Crystals that contain sodium, calculated effective hole mass and band gap

This table holds calculated effective hole mass and band gap for 6 crystals that contain sodium. The calculations used PBEsol+D3(BJ) and were run in GPAW 26.7.0. All structures had first been relaxed using PBE. The atomic mass column is taken from the formula. It was not calculated.

```
crystal        structure  mean atomic mass (u)  hole mass (mₑ)  band gap (eV)
Na2Pb2I3Cl3        P-4m2                 94.74            0.64            1.9
Na5Sb5P6H2            Cm                 50.65            0.70            0.4
Na4SnS4          P-42_1c                 37.66            1.02            2.0
Na2ZnS2             Ibam                 35.10            0.70            2.3
Na4BrCl3          I4/mmm                 34.78            1.78            4.5
Na2AlGaSi4O12         C2                 22.35            5.21            4.5
```

The effective hole mass ranges from 0.64 mₑ for Na2Pb2I3Cl3 to 5.21 mₑ for Na2AlGaSi4O12. Crystals with a higher mean atomic mass mostly have a smaller effective hole mass. Na4SnS4 and Na2ZnS2 go against this tendency. Na4SnS4 has the higher mean atomic mass of the two (37.66 u against 35.10 u). Yet its effective hole mass is larger: 1.02 mₑ against 0.70 mₑ.

The band gaps here come from PBEsol+D3(BJ). They are usually smaller than measured values. Calculations of this kind do not show whether all of these crystals can be made. Some exist only on paper.